# Films with (100) faces: mean nearest-neighbour distance and surface energy

For 11 films with (100) faces, the mean nearest-neighbour distance and surface energy were calculated with MACE-MPA-0 using MACE. The results are given below.

| crystal | crystal structure | film | mean nearest-neighbour distance (Å) | surface energy (J/m²) |
|---|---|---|---|---|
| MoP2(100) | C2/m | 3.7 Å | 2.4595 | 1.4 |
| LaPd2As2(100) | I4/mmm | 8.7 Å | 2.6287 | 0.9 |
| AlCu(100) | C2/m | 5.9 Å | 2.4397 | 1.3 |
| HfTiN(100) | Cmmm | 3.5 Å | 2.0856 | 1.9 |
| NbIrSi(100) | Pnma | 9.6 Å | 2.4844 | 2.9 |
| Sr2Pb3(100) | P4/mbm | 16.9 Å | 3.2694 | 0.5 |
| CoGe(100) | C2/m | 5.8 Å | 2.3697 | 1.7 |
| Li2GeO3(100) | Cmc2_1 | 4.8 Å | 1.8134 | 0.6 |
| Co3Ag(100) | I4/mmm | 7.4 Å | 2.4624 | 1.5 |
| CoSbO4(100) | I-4m2 | 5.9 Å | 1.9280 | 0.7 |
| Ta2O5(100) | Cmmm | 9.7 Å | 1.9352 | 0.7 |

NbIrSi(100) shows the highest surface energy, 2.9 J/m², while Sr2Pb3(100) shows the lowest surface energy, 0.5 J/m². Within this set, the surface energy does not follow the mean nearest-neighbour distance in any clear way. The mean nearest-neighbour distance of AlCu(100) (2.4397 Å) is close to that of NbIrSi(100) (2.4844 Å), whereas the surface energy differs markedly, at 1.3 J/m² and 2.9 J/m². Crystals that contain oxygen, 3 in number, average a surface energy of 0.7 J/m². The rest average 1.5 J/m².